Using FLEUR at the PW91 level, we calculated the density of states near the Fermi level and Fermi velocity of 11 crystals that contain nickel. The results are tabulated below. The crystal structures were relaxed beforehand with PBEsol. The mean atomic mass in the table is not a calculated result but follows directly from the chemical formula.

| crystal | structure | mean atomic mass (u) | DOS within 0.2 eV of the Fermi level (states/eV per atom) | mean Fermi velocity (×10⁵ m/s) |
|---|---|---|---|---|
| NiSi | Pmmn | 43 | 0.28 | 5.84 |
| NiAu2Sn | F-43m | 143 | 0.53 | 6.49 |
| Ni2SeO | R-3m | 53 | 0.74 | 3.18 |
| Fe2CoNi | I4/mmm | 57 | 1.10 | 2.68 |
| TaAl2Ni | I4/mmm | 73 | 0.82 | 2.67 |
| FeNiB2 | Amm2 | 34 | 0.43 | 3.18 |
| Ni3Pd | Cmmm | 71 | 1.57 | 2.48 |
| AlCoNiRh | I-4m2 | 62 | 1.01 | 2.58 |
| TaIn2Ni | I4/mmm | 117 | 1.34 | 2.04 |
| NiRu | R-3m | 80 | 1.28 | 3.80 |
| CoNiCu | P3m1 | 60 | 1.04 | 3.08 |

At 6.49 ×10⁵ m/s, the Fermi velocity of NiAu2Sn is the highest in the set. At the other end, TaIn2Ni has a Fermi velocity of 2.04 ×10⁵ m/s. The density of states near the Fermi level and the Fermi velocity broadly move in opposite directions: crystals with a higher density of states near the Fermi level mostly show a lower Fermi velocity. For NiRu and TaAl2Ni the pattern is reversed: NiRu has the higher density of states near the Fermi level (1.28 states/eV per atom vs 0.82 states/eV per atom) but the higher Fermi velocity (3.80 ×10⁵ m/s vs 2.67 ×10⁵ m/s). Fe2CoNi and AlCoNiRh provide a further counter-example. The density of states near the Fermi level is higher for Fe2CoNi than for AlCoNiRh, at 1.10 states/eV per atom and 1.01 states/eV per atom respectively, whereas the Fermi velocity of Fe2CoNi (2.68 ×10⁵ m/s) is higher than that of AlCoNiRh (2.58 ×10⁵ m/s).